The table below lists the maximum shift of a host atom and defect formation energy of 18 nitrogen interstitials in crystals that contain nitrogen, as calculated with SevenNet-l3i5 in SevenNet 0.13.0.

| crystal | crystal structure | defect | max. shift of a host atom (Å) | defect formation energy (eV) |
|---|---|---|---|---|
| Zr2Hf3N5 | R-3m | N interstitial, cell of 31 atoms | 0.364 | 2.3 |
| InN | rock salt | N interstitial, cell of 33 atoms | 0.638 | 1.7 |
| YSc3AlN5 | R3m | N interstitial, cell of 31 atoms | 0.744 | 1.9 |
| BN | zinc blende | N interstitial, cell of 55 atoms | 0.596 | 9.6 |
| ZnSiN2 | R3m | N interstitial, cell of 29 atoms | 0.706 | 2.3 |
| Zr2Hf2C3N | R-3m | N interstitial, cell of 33 atoms | 0.180 | 2.1 |
| ZrHf2N4 | Pm | N interstitial, cell of 29 atoms | 0.220 | 1.1 |
| La4B2N5 | C2/m | N interstitial, cell of 34 atoms | 0.607 | 0.6 |
| GaAl3N4 | P3m1 | N interstitial, +3% biaxial strain in the (0001) plane, cell of 33 atoms | 0.727 | 3.4 |
| Ti5SiN8 | I-4 | N interstitial, cell of 29 atoms | 0.697 | 2.0 |
| YSc2Al3N6 | C2 | N interstitial, cell of 37 atoms | 0.724 | 0.8 |
| Si3N4 | I-43d | N interstitial, cell of 57 atoms | 0.961 | 4.5 |
| ZrGe5N8 | R-3m | N interstitial, cell of 29 atoms | 0.482 | 2.1 |
| WMoN2 | Imm2 | N interstitial, cell of 33 atoms | 0.183 | 1.7 |
| NbN | NiAs type | N interstitial, cell of 37 atoms | 0.648 | 2.9 |
| Hf3N4 | I-43d | N interstitial, cell of 29 atoms | 0.790 | 2.7 |
| GaAlN2 | R-3m | N interstitial, cell of 33 atoms | 0.621 | 2.3 |
| AlGaPN | P3m1 | N interstitial, cell of 37 atoms | 1.451 | -0.7 |

The maximum shift of a host atom ranged from 0.180 Å for the N interstitial in Zr2Hf2C3N to 1.451 Å for the N interstitial in AlGaPN. Within this table, the defect formation energy showed no consistent dependence on the maximum shift of a host atom. The 4 crystals that contain zirconium had a mean maximum shift of a host atom of 0.311 Å, compared with 0.721 Å for the others. With almost the same maximum shift of a host atom (0.596 Å against 0.607 Å), the N interstitial in BN and the N interstitial in La4B2N5 still differed markedly in defect formation energy (9.6 eV against 0.6 eV). All defects were treated as neutral, and their energies referred to atoms exchanged with the pure elements.